Maximum zone-centre phonon frequency without LO shift, Young's modulus, longitudinal speed of sound and bulk modulus in crystals of four elements

The following table gives maximum zone-centre phonon frequency without LO shift, Young's modulus, longitudinal speed of sound and bulk modulus for 14 crystals of four elements. Each value is a calculated one. The method is PET-MAD-S 1.6, and the program is UPET.

| crystal | structure | max. phonon at Γ, no LO shift (cm⁻¹) | Young's modulus (GPa) | longitudinal speed of sound (km/s) | bulk modulus (GPa) |
|---|---|---|---|---|---|
| Zn2Pb3Te4Se | C2/m | 210.82 | 38 | 2.57 | 25.49 |
| Cs2CdPbCl6 | Fm-3m | 284.12 | 31 | 3.31 | 28.84 |
| LiIn3Sb2Te2 | P-4m2 | 316.62 | 41 | 3.21 | 32.23 |
| CaZn2BiP | Pmmm | 291.19 | 72 | 3.95 | 53.67 |
| GaInSbP | Pmm2 | 303.21 | 76 | 4.29 | 55.32 |
| GaIn6As5N2 | R3m | 529.45 | 77 | 4.31 | 69.00 |
| AlInBAs3 | Cm | 590.95 | 116 | 5.27 | 76.18 |
| Y2PdPtBi2 | R3m | 178.60 | 98 | 3.76 | 91.12 |
| Hf3TaSi3Ge | Pm | 433.83 | 217 | 4.97 | 153.96 |
| YAl3In4N8 | Cm | 739.55 | 173 | 6.57 | 154.62 |
| VWSiC | Pmm2 | 682.14 | 285 | 6.35 | 219.71 |
| ScAl2GaN4 | P4mm | 779.21 | 413 | 9.62 | 231.42 |
| Hf2NbC2N | I4mm | 635.49 | 401 | 6.31 | 237.18 |
| HfTaNbC3 | Imm2 | 619.19 | 414 | 6.40 | 257.14 |

In this table, the maximum zone-centre phonon frequency without LO shift of ScAl2GaN4 is the highest, at 779.21 cm⁻¹. That of Y2PdPtBi2 is the lowest, at 178.60 cm⁻¹. Crystals with a higher longitudinal speed of sound mostly have a higher maximum zone-centre phonon frequency without LO shift as well. An exception is CaZn2BiP. Its longitudinal speed of sound of 3.95 km/s is higher than the 3.21 km/s of LiIn3Sb2Te2. Its maximum zone-centre phonon frequency without LO shift of 291.19 cm⁻¹ is lower than the 316.62 cm⁻¹ of LiIn3Sb2Te2. Among these crystals, 3 contain aluminium. Their mean maximum zone-centre phonon frequency without LO shift is 703.24 cm⁻¹. For the rest it is 407.70 cm⁻¹.